Values of maximum zone-centre phonon frequency without LO shift and density of states near the Fermi level for crystals of space group Fm-3m

This table gives calculated maximum zone-centre phonon frequency without LO shift and density of states near the Fermi level for 10 crystals of space group Fm-3m. The calculations used PBE and were run in SIESTA.

```
crystal  max. phonon at Γ, no LO shift (cm⁻¹)  DOS within 0.2 eV of the Fermi level (states/eV per atom)
Li3Ag                                  389.45                                                       0.37
NiCu3                                  274.32                                                       0.43
Li3Zn                                  399.86                                                       0.45
W3Mo                                   216.44                                                       0.52
Ca3In                                  182.03                                                       0.66
Ca3Cd                                  185.12                                                       0.91
Nb3Mo                                  236.30                                                       1.10
Ca3Mg                                  183.84                                                       1.17
Ag3Mo                                  179.00                                                       1.30
TaNb3                                  200.17                                                       1.49
```

Values of the density of states near the Fermi level extend from 1.49 states/eV per atom in the case of TaNb3 to 0.37 states/eV per atom in the case of Li3Ag. There is a general tendency for the maximum zone-centre phonon frequency without LO shift to be lower when the density of states near the Fermi level is higher. The tendency does not hold for TaNb3 and Ca3In: TaNb3 has the higher density of states near the Fermi level of the two, 1.49 states/eV per atom against 0.66 states/eV per atom, but its maximum zone-centre phonon frequency without LO shift, 200.17 cm⁻¹, is higher than that of Ca3In, 182.03 cm⁻¹.